**Results for crystals of three elements: net spin moment per atom, formation energy and volume per atom**

The following table holds results for 7 crystals of three elements, namely their net spin moment per atom, formation energy and volume per atom. These were computed with r2SCAN in the unnamed code. The mean atomic mass follows from the formula of each crystal, so it is known before any calculation is run.

```
crystal   structure  net moment per atom (μB)  formation energy (eV/atom)  mean atomic mass (u)  volume per atom (Å³)
Fe2PtSn       F-43m                     1.425                     -0.1156                 106.4                15.005
VCo6Ge6      P6/mmm                     0.643                     -0.0674                  64.6                12.790
LaTiO3         P3m1                     0.200                     -3.1289                  47.0                13.252
Al4CoNi3     P4/mmm                     0.164                     -0.6504                  42.9                11.709
TiVO4          Pnc2                     0.167                     -2.9435                  27.1                 9.917
Mg2NiO3        Immm                     0.000                     -2.3783                  25.9                 9.180
LiCr3O8        Pnnm                     0.250                     -2.0279                  24.2                11.587
```

Across most of the table, the crystals with a larger net spin moment per atom are also the ones with a larger volume per atom. LaTiO3 and VCo6Ge6 are one counterexample. The net spin moment per atom of VCo6Ge6 (0.643 μB) is larger than that of LaTiO3 (0.200 μB), but the volume per atom of VCo6Ge6 (12.790 Å³) is smaller than that of LaTiO3 (13.252 Å³). The largest net spin moment per atom in the table belongs to Fe2PtSn (1.425 μB), and the smallest to Mg2NiO3 (0.000 μB).